The values in the table come from MACE-MPA-0 calculations in MACE and give the distance to the site's neighbours, substitution energy and change in volume per atom of 9 point defects in crystals that contain oxygen.

\begin{tabular}{lrrrrr}
\hline
crystal & crystal structure & defect & mean distance to neighbours (Å) & substitution energy (eV) & change in volume (\%) \\
\hline
Mg2Zn3O5 & R3m & Li-doped, cell of 30 atoms & 2.021 & -0.168 & -0.4 \\
MgRh2O4 & spinel & Sb-doped, cell of 28 atoms & 2.207 & 4.382 & 3.7 \\
Ga4InCu3O8 & Pmm2 & Pb-doped, cell of 32 atoms & 2.268 & 3.878 & 5.5 \\
HfGe2SnO8 & I-4 & Sb-doped, cell of 48 atoms & 1.981 & 0.425 & 2.5 \\
BaZrO3 & I4/mcm & Sb-doped, cell of 30 atoms & 2.062 & 6.103 & -1.0 \\
SnO2 & P4\_2/mnm & In-doped, +3\% biaxial strain in the (001) plane, cell of 24 atoms & 2.165 & 1.412 & 0.8 \\
LiAl4Cu3O8 & C2 & Pb-doped, cell of 32 atoms & 2.408 & 5.181 & 4.8 \\
ZrO2 & P2\_1/c & Sb-doped, cell of 48 atoms & 2.165 & 6.508 & -0.2 \\
CuBiSeO & P4/nmm & Br-doped, cell of 32 atoms & 3.147 & -0.504 & 2.0 \\
\hline
\end{tabular}

Comparing the substitution energy with the change in volume per atom, we see no consistent pattern in this table. The substitution energy is highest for Sb-doped ZrO2, at 6.508 eV, and lowest for Br-doped CuBiSeO, at −0.504 eV. Each defect is neutral, and its energy counts the atoms it adds or removes against the pure elements.